Results for crystals with the wurtzite structure: lattice parameter c and volume per atom

This table gives computed lattice parameter c and volume per atom for 10 crystals with the wurtzite structure. The calculations used Stillinger-Weber as implemented in LAMMPS.

| crystal | c (Å) | volume per atom (Å³) |
|---|---|---|
| GaN | 5.2102 | 11.48 |
| HgS | 6.7643 | 25.13 |
| CdS | 6.7376 | 24.83 |
| HgSe | 7.0251 | 28.15 |
| CdTe | 7.4811 | 33.99 |
| HgTe | 7.4592 | 33.70 |
| CdSe | 6.9859 | 27.68 |
| ZnSe | 6.5458 | 22.77 |
| ZnS | 6.2428 | 19.75 |
| ZnTe | 7.0449 | 28.39 |

Sorting the crystals by lattice parameter c gives exactly the same order as sorting them by volume per atom. The lattice parameter c reaches its maximum of 7.4811 Å for CdTe. Its minimum, 5.2102 Å, belongs to GaN.